**Crystals of two elements and their computed density, Fermi velocity and mean nearest-neighbour distance**

The density, Fermi velocity and mean nearest-neighbour distance shown in the table for 12 crystals of two elements are not measured but computed, using MS-B86bl as implemented in VASP. The column for mean atomic mass stands apart from the rest, because it is determined by the formula rather than obtained from the calculations.

| crystal | structure | density (g/cm³) | mean Fermi velocity (×10⁵ m/s) | mean nearest-neighbour distance (Å) | mean atomic mass (u) |
|---|---|---|---|---|---|
| GaTe | rock salt | 6.6 | 12.06 | 2.9214 | 98.66 |
| ZrCo | CsCl type | 7.6 | 5.26 | 2.7743 | 75.08 |
| GaP | WC type | 4.8 | 10.97 | 2.5919 | 50.35 |
| GaP | NiAs type | 5.0 | 7.62 | 2.5623 | 50.35 |
| VCo3 | Cu3Au type | 9.0 | 3.20 | 2.4600 | 56.94 |
| TiN | P6_3/mmc | 4.5 | 4.84 | 2.0304 | 30.94 |
| CoSi | CsCl type | 6.8 | 2.74 | 2.3991 | 43.51 |
| Zr3In | I4/mmm | 7.2 | 3.13 | 3.0918 | 97.12 |
| MnCo | CsCl type | 8.3 | 3.72 | 2.4583 | 56.94 |
| Zr3Ag | I4/mmm | 7.5 | 2.82 | 3.0458 | 95.39 |
| HfB | Cmcm | 12.2 | 4.41 | 2.2083 | 94.65 |
| AlFe3 | Fm-3m | 6.8 | 2.59 | 2.4855 | 48.63 |

Crystals with a higher mean atomic mass tend to have a larger mean nearest-neighbour distance as well, although this is a tendency rather than a strict rule. Compare HfB with GaP (WC type): HfB has the higher mean atomic mass, 94.65 u against 50.35 u, while its mean nearest-neighbour distance of 2.2083 Å is smaller than the 2.5919 Å of GaP (WC type).

A close similarity in mean atomic mass does not guarantee one in mean nearest-neighbour distance. Zr3Ag (95.39 u) and HfB (94.65 u) are a case in point, with a mean nearest-neighbour distance of 3.0458 Å and 2.2083 Å. Of all the crystals in the table, Zr3In has the largest mean nearest-neighbour distance, at 3.0918 Å, whereas TiN has the smallest mean nearest-neighbour distance, at 2.0304 Å.